## Calculated effective hole mass and band gap for crystals that contain hafnium

Below are the effective hole mass and band gap of 6 crystals that contain hafnium. We calculated them with LDA, using VASP. The geometries come from an earlier relaxation with PBE+D3(BJ). Unlike the other values, the mean atomic mass is simply worked out from the formula.

```
crystal,structure,hole mass (mₑ),mean atomic mass (u),band gap (eV)
Hf3Se2S4,Cm,0.4,91.3,0.495
Hf2SeS3,Cm,0.4,88.7,0.535
Hf3SeS5,P31m,0.5,86.1,0.581
HfPtS4,P2/m,0.6,83.6,0.557
ZrHf2S6,P-3m1,0.6,71.2,0.612
HfSn4S10,C2/m,0.5,64.9,0.606
```

On the whole, a crystal with a higher mean atomic mass has a smaller band gap. This is a tendency, not a law. Compare Hf3SeS5 and HfPtS4. Hf3SeS5 has the higher mean atomic mass, 86.1 u against 83.6 u. But its band gap, 0.581 eV, is larger than the 0.557 eV of HfPtS4. Of all the crystals here, ZrHf2S6 has the largest band gap: 0.612 eV. At the other end sits Hf3Se2S4, with 0.495 eV.